Table of density of states near the Fermi level, density, formation energy and mean nearest-neighbour distance for crystals of space group C2/m

The table lists 8 crystals of space group C2/m. For each one it gives the density of states near the Fermi level, density, formation energy and mean nearest-neighbour distance. All values were calculated with r2SCAN in VASP 6.6.1.

```
crystal	DOS within 0.2 eV of the Fermi level (states/eV per atom)	density (g/cm³)	formation energy (eV/atom)	mean nearest-neighbour distance (Å)
GeSiC2	0.225	4.308	0.51	1.773
Al3Cu	0.333	4.093	-0.05	2.661
Ta2W2Mo3	0.407	14.768	-0.10	2.747
Al4NiCu	0.392	4.679	-0.21	2.597
LaZrAl8	0.510	3.778	-0.22	2.668
HfTa2NbC4	0.288	12.349	-0.86	2.237
Hf2TaNbC4	0.283	11.992	-0.98	2.257
Zr2CN	0.243	6.878	-1.59	2.309
```

As a rule, a higher density of states near the Fermi level comes with a larger mean nearest-neighbour distance. There may be exceptions. Not all crystals follow it. HfTa2NbC4 has a higher density of states near the Fermi level than Zr2CN, 0.288 states/eV per atom versus 0.243 states/eV per atom. Its mean nearest-neighbour distance, however, is smaller: 2.237 Å versus 2.309 Å. LaZrAl8 has the highest density of states near the Fermi level in the table, with 0.510 states/eV per atom. GeSiC2 has the lowest density of states near the Fermi level, with 0.225 states/eV per atom. Of the crystals listed, 4 contain carbon. Their density of states near the Fermi level averages 0.260 states/eV per atom, against 0.410 states/eV per atom for the others.